The effective hole mass and band gap of crystals of two elements

This table collects calculated effective hole mass and band gap for 16 crystals of two elements. The calculations were carried out in GPAW with GLLB-SC. All structures had first been relaxed with r2SCAN, and these relaxed structures were then used for the calculations.

```
crystal     structure  hole mass (mₑ)  band gap (eV)
CaTe2            Pa-3            1.34          3.102
AuCl         I4_1/amd            0.59          3.154
CaBr2          rutile            1.88          8.011
BP        zinc blende            0.28          1.832
Li2O     antifluorite            2.43          9.246
HgTe           P3_121            0.68          1.176
Ga3Os        P4_2/mnm            0.37          1.165
PbCl2          rutile            1.26          5.161
Cs2S3          Cmc2_1            4.99          3.007
Y2O3           P2_1/m            1.51          5.861
Si9Sn             I-4            0.23          1.042
BaS         rock salt            0.69          4.548
CsAu        CsCl type            0.33          3.033
Sb2O3            Fdd2            1.11          5.127
RbI         CsCl type            1.02          6.505
CaCl2          rutile            2.47          9.575
```

There is a general tendency for the band gap to be larger where the effective hole mass is larger. Cs2S3 and RbI are a case where the tendency fails, since Cs2S3 has the larger effective hole mass (4.99 mₑ compared with 1.02 mₑ) but a band gap that is smaller (3.007 eV compared with 6.505 eV).

If the table is split into the 3 crystals that contain calcium and the remainder, the mean band gap is 6.896 eV for the first group and 3.912 eV for the second. Looking at the band gap, the two ends of the range are CaCl2 at 9.575 eV and Si9Sn at 1.042 eV.